Using the unnamed code at the PBE level, we obtain the mean nearest-neighbour distance, density and density of states near the Fermi level of 19 crystals of space group R-3m, listed in the table. The formula fixes the mean atomic mass, so this column is not a calculated result.

```json
[
  {"crystal": "CaHfH6", "mean nearest-neighbour distance (Å)": 1.99, "mean atomic mass (u)": 28.1, "density (g/cm³)": 6.11, "DOS within 0.2 eV of the Fermi level (states/eV per atom)": 0.055},
  {"crystal": "BaHfH6", "mean nearest-neighbour distance (Å)": 2.04, "mean atomic mass (u)": 40.2, "density (g/cm³)": 7.25, "DOS within 0.2 eV of the Fermi level (states/eV per atom)": 0.077},
  {"crystal": "AlAu", "mean nearest-neighbour distance (Å)": 2.71, "mean atomic mass (u)": 112.0, "density (g/cm³)": 10.66, "DOS within 0.2 eV of the Fermi level (states/eV per atom)": 0.356},
  {"crystal": "Hf2Nb3N5", "mean nearest-neighbour distance (Å)": 2.23, "mean atomic mass (u)": 70.6, "density (g/cm³)": 10.47, "DOS within 0.2 eV of the Fermi level (states/eV per atom)": 0.405},
  {"crystal": "Co2Cu3", "mean nearest-neighbour distance (Å)": 2.51, "mean atomic mass (u)": 61.7, "density (g/cm³)": 8.88, "DOS within 0.2 eV of the Fermi level (states/eV per atom)": 0.861},
  {"crystal": "HfZn2AuPd4", "mean nearest-neighbour distance (Å)": 2.71, "mean atomic mass (u)": 116.5, "density (g/cm³)": 12.00, "DOS within 0.2 eV of the Fermi level (states/eV per atom)": 0.506},
  {"crystal": "TiMo", "mean nearest-neighbour distance (Å)": 2.70, "mean atomic mass (u)": 71.9, "density (g/cm³)": 7.32, "DOS within 0.2 eV of the Fermi level (states/eV per atom)": 1.303},
  {"crystal": "Ti4NbN5", "mean nearest-neighbour distance (Å)": 2.13, "mean atomic mass (u)": 35.4, "density (g/cm³)": 5.99, "DOS within 0.2 eV of the Fermi level (states/eV per atom)": 0.411},
  {"crystal": "FeNi3", "mean nearest-neighbour distance (Å)": 2.50, "mean atomic mass (u)": 58.0, "density (g/cm³)": 8.67, "DOS within 0.2 eV of the Fermi level (states/eV per atom)": 1.215},
  {"crystal": "Hf2W2C3", "mean nearest-neighbour distance (Å)": 2.20, "mean atomic mass (u)": 108.7, "density (g/cm³)": 14.11, "DOS within 0.2 eV of the Fermi level (states/eV per atom)": 0.482},
  {"crystal": "Mn2GaTlCo4", "mean nearest-neighbour distance (Å)": 2.45, "mean atomic mass (u)": 77.5, "density (g/cm³)": 10.05, "DOS within 0.2 eV of the Fermi level (states/eV per atom)": 0.766},
  {"crystal": "CaAg4As2", "mean nearest-neighbour distance (Å)": 2.76, "mean atomic mass (u)": 88.8, "density (g/cm³)": 7.27, "DOS within 0.2 eV of the Fermi level (states/eV per atom)": 0.109},
  {"crystal": "Cu3Ag3Sn2", "mean nearest-neighbour distance (Å)": 2.71, "mean atomic mass (u)": 94.0, "density (g/cm³)": 9.08, "DOS within 0.2 eV of the Fermi level (states/eV per atom)": 0.246},
  {"crystal": "NbW", "mean nearest-neighbour distance (Å)": 2.82, "mean atomic mass (u)": 138.4, "density (g/cm³)": 13.11, "DOS within 0.2 eV of the Fermi level (states/eV per atom)": 1.162},
  {"crystal": "Zr5C2N3", "mean nearest-neighbour distance (Å)": 2.31, "mean atomic mass (u)": 52.2, "density (g/cm³)": 6.93, "DOS within 0.2 eV of the Fermi level (states/eV per atom)": 0.256},
  {"crystal": "Ni3Pt", "mean nearest-neighbour distance (Å)": 2.51, "mean atomic mass (u)": 92.8, "density (g/cm³)": 12.40, "DOS within 0.2 eV of the Fermi level (states/eV per atom)": 1.597},
  {"crystal": "GdYP2", "mean nearest-neighbour distance (Å)": 2.85, "mean atomic mass (u)": 77.0, "density (g/cm³)": 5.52, "DOS within 0.2 eV of the Fermi level (states/eV per atom)": 0.100},
  {"crystal": "AlAgTe2", "mean nearest-neighbour distance (Å)": 2.89, "mean atomic mass (u)": 97.5, "density (g/cm³)": 6.46, "DOS within 0.2 eV of the Fermi level (states/eV per atom)": 0.355},
  {"crystal": "Ti3WC4", "mean nearest-neighbour distance (Å)": 2.16, "mean atomic mass (u)": 46.9, "density (g/cm³)": 7.62, "DOS within 0.2 eV of the Fermi level (states/eV per atom)": 0.273}
]
```

Sorting by mean atomic mass, we find that the density mostly rises along with it. A case that does not fit is the comparison of AlAgTe2 (mean atomic mass 97.5 u, density 6.46 g/cm³) with Hf2Nb3N5 (mean atomic mass 70.6 u, density 10.47 g/cm³), where the higher mean atomic mass is accompanied by a lower density.

Here the heavier atoms of AlAgTe2 do not make it denser than Hf2Nb3N5. They occupy 25.048 Å³ each against 11.194 Å³, and with density defined as mean atomic mass over volume per atom, this explains why AlAgTe2 is less dense. GdYP2 and Ti3WC4 contradict the tendency too. The mean atomic mass is 77.0 u for GdYP2 and 46.9 u for Ti3WC4, so GdYP2 has the higher mean atomic mass, yet the density of GdYP2, at 5.52 g/cm³, is lower than the value of 7.62 g/cm³ for Ti3WC4. We find GdYP2 less dense than Ti3WC4 despite its heavier atoms. This follows from the volume per atom: 23.169 Å³ for GdYP2 and 10.226 Å³ for Ti3WC4. Because density divides the mean atomic mass by this volume, the extra room decides the outcome. The density spans from 5.52 g/cm³ for GdYP2 to 14.11 g/cm³ for Hf2W2C3.